Density of states near the Fermi level and substitution energy for hafnium-doped crystals

We calculated density of states near the Fermi level and substitution energy for 18 hafnium-doped crystals. The method was PBEsol. The program was the unnamed code. The results are listed below.

| crystal | crystal structure | defect | DOS within 0.4 eV of the Fermi level (states/eV per atom) | substitution energy (eV) |
|---|---|---|---|---|
| TiTaSi2Ge2 | C2 | Hf-doped, cell of 36 atoms | 0.3 | -0.40 |
| Nb3Pt | Pm-3n | Hf-doped, cell of 32 atoms | 1.1 | -0.38 |
| ZrTiH2 | Pmmm | Hf-doped, cell of 32 atoms | 0.6 | -0.08 |
| VB2 | P6/mmm | Hf-doped, cell of 24 atoms | 0.4 | 0.01 |
| Sc | fcc | Hf-doped, cell of 27 atoms | 1.7 | 0.06 |
| Ti2Pd | I4/mmm | Hf-doped, cell of 27 atoms | 0.8 | 0.09 |
| TiNb2N3 | Cmcm | Hf-doped, cell of 24 atoms | 0.4 | 0.12 |
| ScAl2 | cubic Laves | Hf-doped, cell of 24 atoms | 0.5 | 0.14 |
| Ti3Mn8Al | P3m1 | Hf-doped, cell of 36 atoms | 1.1 | 0.18 |
| TiSe | NiAs type | Hf-doped, cell of 36 atoms | 0.6 | 0.19 |
| Ti3Ta3Al2C4 | P3m1 | Hf-doped, cell of 48 atoms | 0.3 | 0.20 |
| Zr5Ge3 | P6_3/mcm | Hf-doped, cell of 32 atoms | 0.5 | 0.22 |
| NbPt2Si3 | Pmc2_1 | Hf-doped, cell of 24 atoms | 0.3 | 0.25 |
| Y5Si3 | P6_3/mcm | Hf-doped, cell of 32 atoms | 0.7 | 0.33 |
| Sc5Ge3 | P6_3/mcm | Hf-doped, cell of 32 atoms | 0.7 | 0.39 |
| TiNiSi2 | Pmmm | Hf-doped, cell of 32 atoms | 0.5 | 0.42 |
| Pa3Sb4 | I-43d | Hf-doped, cell of 28 atoms | 2.0 | 0.46 |
| Ba5Ga5Sn | P-6m2 | Hf-doped, cell of 33 atoms | 0.5 | 1.81 |

In this table, density of states near the Fermi level and substitution energy show no clear relation. Defect energies use the pure elements as the reference for exchanged atoms. Every defect is neutral.